For 6 crystals of space group Fd-3m that contain oxygen, the table gives the minimum direct gaps as r2SCAN calculations in VASP 6.6.1 yield them. We take the geometries from an earlier relaxation with PBE. We derive the mean atomic mass from the formula rather than from the calculations.

```
crystal   minimum direct gap (eV)  mean atomic mass (u)
SiO2                          6.0                  20.0
RbAlO2                        4.1                  36.1
SnO2                          2.1                  50.2
Ta2Pb2O7                      1.9                  80.8
Nb2Pb2O7                      1.3                  64.7
V2Pb2O7                       0.3                  57.1
```

The mean atomic mass and the minimum direct gap mostly move in opposite directions in this table. Compare Ta2Pb2O7 with V2Pb2O7: the mean atomic mass of Ta2Pb2O7, 80.8 u, exceeds that of V2Pb2O7, 57.1 u, yet the minimum direct gap of Ta2Pb2O7, 1.9 eV, is larger than the 0.3 eV of V2Pb2O7. Of the crystals in the table, 3 contain lead. Their mean minimum direct gap is 1.2 eV, against 4.1 eV for the remainder. Replacing one element by the next in its group raises the minimum direct gap each time: V2Pb2O7 0.3 eV, Nb2Pb2O7 1.3 eV, Ta2Pb2O7 1.9 eV. V2Pb2O7 has the smallest minimum direct gap of the set and SiO2 the largest, with 0.3 eV and 6.0 eV.